Below are 13 crystals that contain arsenic. Their band gaps come from PBE calculations carried out in FLEUR MaX-R8.1. Before these calculations, the crystal structures had been relaxed with PBEsol. Only the mean atomic mass is taken from the formula. The other values are calculated.

```
crystal       structure  band gap (eV)  mean atomic mass (u)
NiAsTe             Immm          0.000                    87
RuAs2              Pnnm          0.450                    84
NbAs2              C2/m          0.000                    81
BaFe2As2         I4/mmm          0.000                    80
Cu8Sb3As           P4mm          0.000                    79
Sc2TaVAl2As2         Pm          0.000                    66
GaAlAs2            R-3m          0.000                    62
Al2GaAs3           P3m1          1.083                    58
GaBAs2            P-4m2          0.330                    58
Al4Sb2AsP          Pmm2          0.657                    57
Al4SbAs3           Pmm2          0.835                    57
Al2AsP             P3m1          1.703                    40
Li3As            P6/mmm          0.924                    24
```

The band gap and the mean atomic mass tend to move in opposite directions: a larger band gap usually means a lower mean atomic mass. RuAs2 and GaAlAs2 go against this tendency: RuAs2 has the larger band gap (0.450 eV against 0.000 eV), yet its mean atomic mass, 84 u, is higher than that of GaAlAs2, 62 u.